Elastic constant C13, density, elastic constant C11 and bulk modulus of crystals that contain zinc

This table covers 14 crystals that contain zinc and gives elastic constant C13, density, elastic constant C11 and bulk modulus for each. The values come from PET-MAD-S 1.6 calculations run in UPET.

```
crystal,structure,C13 (GPa),density (g/cm³),C11 (GPa),bulk modulus (GPa)
ZnSnAs2,P3m1,23,5.45,105.6,55.3
ZnBe3Hg2Te6,P3m1,27,6.29,73.4,46.8
Zn5Te3Se2,R3m,28,5.51,91.5,51.5
ZnCdTeSe,P3m1,29,5.56,74.0,46.8
Zn6CdTe4Se3,R3m,29,5.54,85.4,49.8
Zn3Cd3Te4Se2,P3m1,29,5.60,70.4,44.3
ZnCdHgSe3,P3m1,35,6.31,76.0,50.9
ZnHg2Te3,I-4m2,36,7.12,66.2,42.0
Zn2Cd3HgS6,P3m1,47,5.07,83.8,62.3
Zn5TeSe2S2,I-4m2,50,5.00,111.8,62.9
Zn2In3Ag3,P-6m2,54,8.65,68.0,61.5
NbZn2BAs4,I-4,66,5.36,95.5,76.4
ZnSiO3,R-3,97,5.25,448.2,212.3
Zn2GaPN4,I-4,149,5.63,282.2,188.9
```

Sort the rows by elastic constant C11, and the density mostly falls. Exceptions exist. Take Zn2GaPN4: its elastic constant C11, 282.2 GPa, is higher than that of Zn2Cd3HgS6, 83.8 GPa. Yet its density, 5.63 g/cm³, is higher than that of Zn2Cd3HgS6, 5.07 g/cm³. The highest density belongs to Zn2In3Ag3 (8.65 g/cm³), and the lowest density to Zn5TeSe2S2 (5.00 g/cm³).

A calculation like this says nothing about synthesis. Some of these crystals exist only on paper.